Summary of elastic constant C11 and bulk modulus for crystals that contain sulfur

The following table contains calculated values of the elastic constant C11 and bulk modulus for 11 crystals that contain sulfur. The calculations were performed in VASP 6.6.1 with r2SCAN+rVV10.

```
crystal          structure  C11 (GPa)  bulk modulus (GPa)
Hf3Se5S               P3m1     132.59                  36
KTaS3     cubic perovskite     187.33                  92
HgS                 P3_221      40.78                  25
LaHS                P4/nmm     158.81                  85
ZrHfSeS3              P3m1     142.02                  38
WS2               P6_3/mmc     259.41                  62
LuHS                P4/nmm     195.84                 101
ReSeS                  R3m      59.52                  32
MoTeS                  R3m     174.58                  51
HfTiS4               P-3m1     155.86                  40
HfSeS                  R3m     149.89                  41
```

Of the crystals in the table, WS2 has the highest elastic constant C11, at 259.41 GPa, and HgS has the lowest, at 40.78 GPa. In general, crystals with a higher bulk modulus also have a higher elastic constant C11, although the relation is not strict. One exception is KTaS3, compared with WS2. Although the bulk modulus of KTaS3 is higher (92 GPa against 62 GPa), its elastic constant C11 (187.33 GPa) is lower than that of WS2 (259.41 GPa).